# Calculated minimum direct gaps of crystals of space group C2/c that contain oxygen

The minimum direct gaps in this table were calculated for 19 crystals of space group C2/c that contain oxygen with HSE06@PBE. The calculations were run in GPAW. The crystal structures had been relaxed with PBE before these calculations. Unlike the other columns, the mean atomic mass comes from the formula alone and not from the calculations.

| crystal | minimum direct gap (eV) | mean atomic mass (u) |
|---|---|---|
| SnO2 | 2.469 | 50.2 |
| KBiO2 | 2.888 | 70.0 |
| Na2PbO2 | 2.949 | 57.0 |
| RbBiO2 | 3.206 | 81.6 |
| Cs4SnO4 | 3.891 | 79.4 |
| ZnGeO3 | 4.175 | 37.2 |
| Nb2O5 | 4.634 | 38.0 |
| ZrMo2O8 | 4.724 | 37.4 |
| Si2SnO6 | 4.902 | 30.1 |
| Ta2O5 | 5.102 | 63.1 |
| GeO2 | 5.225 | 34.9 |
| Na4B2O5 | 5.412 | 17.6 |
| Y2GeO5 | 5.754 | 41.3 |
| Li2TaNbO6 | 5.895 | 38.4 |
| Li2HfO3 | 6.268 | 40.1 |
| Li2CO3 | 7.380 | 12.3 |
| SiO2 | 7.416 | 20.0 |
| Al2SiO5 | 7.432 | 20.3 |
| CO2 | 9.447 | 14.7 |

Of all entries, SnO2 has the smallest minimum direct gap at 2.469 eV, and CO2 the largest at 9.447 eV. Crystals with a larger minimum direct gap mostly have a lower mean atomic mass. Li2HfO3 goes against this trend. Its minimum direct gap is larger than that of Si2SnO6, 6.268 eV against 4.902 eV. Yet its mean atomic mass is higher, 40.1 u against 30.1 u.